The table below collects the calculated surface energy, work function and mean nearest-neighbour distance of 10 films with (111) faces, obtained with PBEsol in the unnamed code.

```
crystal       crystal structure    film  surface energy (J/m²)  work function (eV)  mean nearest-neighbour distance (Å)
Mg2Sc6O(111)              Fm-3m   5.2 Å                    1.3                3.92                                2.388
Cu3Au(111)           Cu3Au type   6.4 Å                    1.5                5.09                                2.575
V(111)                      bcc  12.0 Å                    3.0                3.89                                2.418
Ti3Ag(111)           Cu3Au type  11.7 Å                    1.9                4.28                                2.803
PdTe2(111)                 Pa-3  11.4 Å                    0.6                5.02                                2.657
MnPt3(111)           Cu3Au type   8.9 Å                    2.0                5.34                                2.697
Ru(111)                     fcc  10.9 Å                    2.8                5.09                                2.600
NbCd3(111)           Cu3Au type   4.9 Å                    1.3                4.21                                2.801
Ga2Au(111)         antifluorite   3.5 Å                    0.7                4.31                                2.552
Sn(111)                     fcc  13.9 Å                    0.4                3.90                                3.226
```

Across the table, the work function is largest for MnPt3(111) (5.34 eV) and smallest for V(111) (3.89 eV). Across these crystals, the surface energy does not follow the work function in any evident way.